This table covers 10 crystals of three elements. The refractive index and volume per atom shown for each were computed with PBEsol+D3(BJ), and the runs were done in the unnamed code.

| crystal | structure | long-wavelength refractive index | volume per atom (Å³) |
|---|---|---|---|
| Mg2SiO4 | spinel | 1.761 | 9.24 |
| Mg2ZnO3 | P-3m1 | 1.937 | 9.24 |
| Mg2TiO4 | spinel | 1.955 | 10.29 |
| Mg2SnO4 | spinel | 1.969 | 11.07 |
| KNbO3 | P4mm | 2.424 | 12.55 |
| AlAgO2 | P6_3/mmc | 2.461 | 10.72 |
| AlAgS2 | I-42d | 2.489 | 20.09 |
| AlCuS2 | P6_3/mmc | 2.703 | 17.64 |
| AlAuS2 | P6_3/mmc | 2.908 | 18.38 |
| WMoS4 | P-6m2 | 3.604 | 16.41 |

There is a tendency for the refractive index and the volume per atom to rise together, so a higher refractive index usually comes with a larger volume per atom. The trend does not hold for WMoS4 and AlAgS2. With 3.604 against 2.489, WMoS4 has the higher refractive index, and still its volume per atom, at 16.41 Å³, is smaller than that of AlAgS2, at 20.09 Å³.